The following table gives calculated values of the phonon-limited resistivity at 300 K and density for 13 crystals of two elements. All calculations were carried out with r2SCAN in the unnamed plane-wave code.

| crystal | structure | resistivity from phonons at 300 K (μΩ cm) | density (g/cm³) |
|---|---|---|---|
| Ag3Pt | Cu3Au type | 2.63 | 13.0 |
| Al3Ni2 | P-3m1 | 4.96 | 4.9 |
| HfB2 | P6/mmm | 5.00 | 11.2 |
| Al7Cu | Cmmm | 5.18 | 3.4 |
| Mg2Cd | antifluorite | 6.74 | 3.6 |
| LiAg | CsCl type | 7.63 | 6.2 |
| Cu2Ir | CdI2 type | 9.78 | 14.0 |
| Al3Ni5 | Cmmm | 10.44 | 6.8 |
| Al5Pd | I4/mcm | 16.56 | 4.0 |
| PdTe2 | CdI2 type | 23.58 | 8.0 |
| YS | rock salt | 25.77 | 4.8 |
| WP2 | C2/m | 49.86 | 9.3 |
| Ti2Ga | P6_3/mmc | 62.02 | 5.7 |

Among the crystals of the table, Cu2Ir had the highest density, at 14.0 g/cm³, and Al7Cu the lowest, at 3.4 g/cm³. Across these crystals, the phonon-limited resistivity at 300 K did not follow the density in any recognisable way. The mean density was 4.8 g/cm³ for the 4 crystals that contain aluminium and 8.4 g/cm³ for the others.